Here are 9 sheets that contain sulfur, each with its ionisation energy and band gap as calculated with PBE in VASP 6.6.1. All structures had been relaxed with PBE+D3(BJ) before these calculations.

```
crystal                 form  ionisation energy (eV)  band gap (eV)
ZrS2                2 layers                    6.36          0.997
Al2Cu2Bi2S3Cl8      2 layers                    6.21          1.296
Sn3Se2S4        single layer                    6.14          0.969
Ga3Se2S         single layer                    5.95          2.151
ZrSeS               4 layers                    5.93          0.147
WMoS4           single layer                    5.77          1.796
In2SeS              2 layers                    5.75          1.262
NbS2Cl2         single layer                    5.61          1.637
MoS2                2 layers                    5.41          1.218
```

The ionisation energy and the band gap show no clear relation in this table. The ionisation energy is highest for ZrS2 (6.36 eV) and lowest for MoS2 (5.41 eV).